## Effective hole mass and effective electron mass in crystals that contain oxygen

The following table contains calculated effective hole mass and effective electron mass for 6 crystals that contain oxygen. The calculations used PBEsol as implemented in VASP. The column of mean atomic mass depends only on the formula of each crystal, not on the calculations.

```
crystal     structure  hole mass (mₑ)  electron mass (mₑ)  mean atomic mass (u)
Y3ReO8           Cmcm            2.57                 1.6                    48
SrCaPt3O8         R3m            2.62                 1.6                    65
HfTi2O6         P-3m1            0.64                 1.2                    41
SrSiGePbO6       Pmmm            0.62                 0.2                    49
Sr3PbO4         Pm-3m            0.16                 0.3                    67
Hf3GeO8          Pmmm            1.98                 0.4                    61
```

The largest and smallest values of the effective hole mass are those of SrCaPt3O8 (2.62 mₑ) and Sr3PbO4 (0.16 mₑ). The effective hole mass and the effective electron mass tend to increase together across the table. Although SrSiGePbO6 has a larger effective hole mass than Sr3PbO4 (0.62 mₑ and 0.16 mₑ), its effective electron mass of 0.2 mₑ is smaller than the 0.3 mₑ of Sr3PbO4.